### Maximum gap near the Fermi level and change in volume per atom for a set of point defects in crystals that contain tellurium

We ran PBEsol calculations in GPAW for 9 point defects in crystals that contain tellurium and report their maximum gap near the Fermi level and change in volume per atom in the following table.

<table>
<tr><th>crystal</th><th>crystal structure</th><th>defect</th><th>max. gap near the Fermi level (eV)</th><th>change in volume (%)</th></tr>
<tr><td>HfTeF2</td><td>P4/mmm</td><td>Bi-doped, cell of 32 atoms</td><td>0.217</td><td>3.84</td></tr>
<tr><td>Cd2TeSe</td><td>R3m</td><td>I-doped, cell of 28 atoms</td><td>0.250</td><td>3.25</td></tr>
<tr><td>ZnCdTeSe</td><td>Pmm2</td><td>12.5% Bi</td><td>0.338</td><td>1.58</td></tr>
<tr><td>Zn2TeSe</td><td>P-4m2</td><td>Cd-doped, cell of 32 atoms</td><td>0.878</td><td>1.33</td></tr>
<tr><td>ZnCdTe2</td><td>R3m</td><td>Ag-doped, cell of 28 atoms</td><td>0.810</td><td>0.19</td></tr>
<tr><td>ZnTe</td><td>I-4m2</td><td>25% Li, +1.5% biaxial strain in the (001) plane</td><td>1.488</td><td>-0.13</td></tr>
<tr><td>Al7Te10</td><td>R32</td><td>Zn-doped, cell of 34 atoms</td><td>1.490</td><td>-0.27</td></tr>
<tr><td>ZnGaInTe4</td><td>I-4</td><td>Ag-doped, cell of 35 atoms</td><td>0.911</td><td>-0.35</td></tr>
<tr><td>MgCdTeS</td><td>R3m</td><td>Cu-doped, cell of 28 atoms</td><td>0.560</td><td>-2.90</td></tr>
</table>

As a rule, the maximum gap near the Fermi level tends to be smaller where the change in volume per atom is larger. An example that does not fit is ZnTe with 25% Li, whose change in volume per atom (-0.13 %) is larger than that of Cu-doped MgCdTeS (-2.90 %), although its maximum gap near the Fermi level (1.488 eV) is larger than that of Cu-doped MgCdTeS (0.560 eV). The maximum gap near the Fermi level ranges from 0.217 eV for Bi-doped HfTeF2 to 1.490 eV for Zn-doped Al7Te10. For the 4 entries that contain cadmium, the maximum gap near the Fermi level averages 0.490 eV. The remaining entries average 0.997 eV.